**Calculated formation energy and mean nearest-neighbour distance for crystals of space group P-1 that contain oxygen**

For 8 crystals of space group P-1 that contain oxygen, the formation energy and mean nearest-neighbour distance were calculated with r2SCAN using VASP 6.6.1. The values are given below.

| crystal | formation energy (eV/atom) | mean nearest-neighbour distance (Å) |
|---|---|---|
| Li3AlMo2As2O14 | −2.1514 | 1.78 |
| Li3GaMo2As2O14 | −1.9986 | 1.78 |
| Zn2PHO5 | −1.9572 | 1.51 |
| HfTiTaRuO8 | −2.8897 | 1.98 |
| Zn2AsHO5 | −1.5068 | 1.60 |
| CaNbVO6 | −2.9963 | 1.84 |
| SiGeS4O12 | −1.5272 | 1.58 |
| Al2PO5 | −2.7670 | 1.65 |

Where a crystal has a higher formation energy than another, its mean nearest-neighbour distance is in most cases smaller. Exceptions exist, such as Zn2AsHO5 compared with Zn2PHO5. The formation energy of Zn2AsHO5 (−1.5068 eV/atom) is higher than that of Zn2PHO5 (−1.9572 eV/atom), but its mean nearest-neighbour distance (1.60 Å) is larger than 1.51 Å. The largest mean nearest-neighbour distance in the table is found for HfTiTaRuO8 (1.98 Å), and the smallest mean nearest-neighbour distance for Zn2PHO5 (1.51 Å).